The table lists the electron affinity, ionisation energy and minimum direct gap of 10 films with (11-20) faces, calculated with PBEsol in GPAW.

| crystal | crystal structure | film | electron affinity (eV) | ionisation energy (eV) | minimum direct gap (eV) |
|---|---|---|---|---|---|
| ScAlIn2As4(11-20) | P3m1 | 8.4 Å | 4.0 | 5.207 | 1.2 |
| ZnSnTeC(11-20) | R3m | 7.6 Å | 4.4 | 4.841 | 0.7 |
| SiGe(11-20) | P3m1 | 7.9 Å, H-capped | 3.4 | 4.553 | 1.1 |
| CsBiF6(11-20) | – | 8 Å, F at the surface | 6.2 | 9.654 | 3.4 |
| MgSnAs2(11-20) | R3m | 8.6 Å | 4.5 | 5.128 | 0.6 |
| InAuSe2(11-20) | R3m | 8.6 Å | 4.4 | 5.454 | 1.1 |
| KAsF6(11-20) | R-3 | 11.1 Å | 4.5 | 9.560 | 5.0 |
| Si3GeSn2(11-20) | P3m1 | 8.3 Å, H-capped | 3.4 | 4.588 | 1.1 |
| ScInSe3(11-20) | P6_3/mmc | 4.3 Å | 4.2 | 5.676 | 1.5 |
| ScTlSe2(11-20) | R-3m | 5.9 Å | 3.9 | 4.437 | 0.8 |

Crystals with a larger minimum direct gap mostly have a higher ionisation energy. SiGe(11-20) and MgSnAs2(11-20) run against the tendency. SiGe(11-20) has the larger minimum direct gap, 1.1 eV against 0.6 eV, yet the lower ionisation energy, 4.553 eV against 5.128 eV. Averaged over the 3 crystals that contain tin, the minimum direct gap is 0.8 eV. Over the others it is 2.0 eV. Of these crystals, KAsF6(11-20) has the largest minimum direct gap, at 5.0 eV, and MgSnAs2(11-20) the smallest minimum direct gap, at 0.6 eV.